## Films that contain nickel compared by density of states near the Fermi level and maximum atomic spin moment

This table gives calculated values of the density of states near the Fermi level and maximum atomic spin moment for 11 films that contain nickel, obtained with BLYP in SIESTA. All calculations used structures previously relaxed with PBEsol.

```
crystal         crystal structure   film  DOS within 0.2 eV of the Fermi level (states/eV per atom)  max. spin moment of an atom (μB)
MnCoNiPd(110)                Pmm2  8.5 Å                                                      0.925                               3.8
FeNiPd(010)                  Imm2  5.3 Å                                                      1.160                               3.1
NiCu(11-20)                  R-3m  7.4 Å                                                      0.991                               0.5
FeCoNi(100)                  I4mm  6.1 Å                                                      0.995                               2.9
MnFe3NiPt(110)               P4mm  5.4 Å                                                      1.154                               3.8
NiCu2Pt(010)                   Cm  5.3 Å                                                      0.997                               0.6
NiMoSi(110)          half-Heusler  9.8 Å                                                      1.223                               0.7
Mn2CoNi(110)               P4/mmm  4.0 Å                                                      1.310                               3.3
FeNi2Pt(110)                 Imma  6.3 Å                                                      0.934                               3.1
CoNiPt2(110)                 Pmmm  4.3 Å                                                      1.522                               2.0
FeCo2NiB2(110)               Fmm2  5.4 Å                                                      0.786                               2.7
```

No crystal in the table exceeds the density of states near the Fermi level of CoNiPt2(110), which is 1.522 states/eV per atom, and none falls below that of FeCo2NiB2(110), which is 0.786 states/eV per atom. The table shows no clear relation between maximum atomic spin moment and density of states near the Fermi level.